The table below lists the net spin moment per atom, degree of spin polarisation near the Fermi level, Fermi velocity and mean nearest-neighbour distance of 7 crystals that contain samarium, all calculated with PBEsol in VASP 6.6.1.

| crystal | net moment per atom (μB) | degree of spin polarisation (%) | mean Fermi velocity (×10⁵ m/s) | mean nearest-neighbour distance (Å) |
|---|---|---|---|---|
| RbSmS2 (R-3m) | 1.250 | 100.00 | 0.58 | 2.9237 |
| SmBi (rock salt) | 2.713 | 90.41 | 0.71 | 3.2166 |
| CaSm (P4/mmm) | 3.382 | 82.47 | 0.80 | 3.6475 |
| SmCd (CsCl type) | 2.972 | 87.25 | 0.84 | 3.3020 |
| SmY (P4/mmm) | 3.343 | 69.28 | 1.04 | 3.5226 |
| SmLuTe2 (R-3m) | 1.519 | 82.55 | 1.08 | 3.0314 |
| CeSm (P4/mmm) | 3.154 | 49.44 | 1.16 | 3.3305 |

Crystals whose degree of spin polarisation near the Fermi level is higher mostly turn out to have a lower Fermi velocity. SmCd and CaSm are a case where the tendency fails, since SmCd has the higher degree of spin polarisation near the Fermi level (87.25 % compared with 82.47 %) but a Fermi velocity that is higher (0.84 ×10⁵ m/s compared with 0.80 ×10⁵ m/s). Of the crystals in the table, CeSm has the highest Fermi velocity (1.16 ×10⁵ m/s) and RbSmS2 has the lowest Fermi velocity (0.58 ×10⁵ m/s).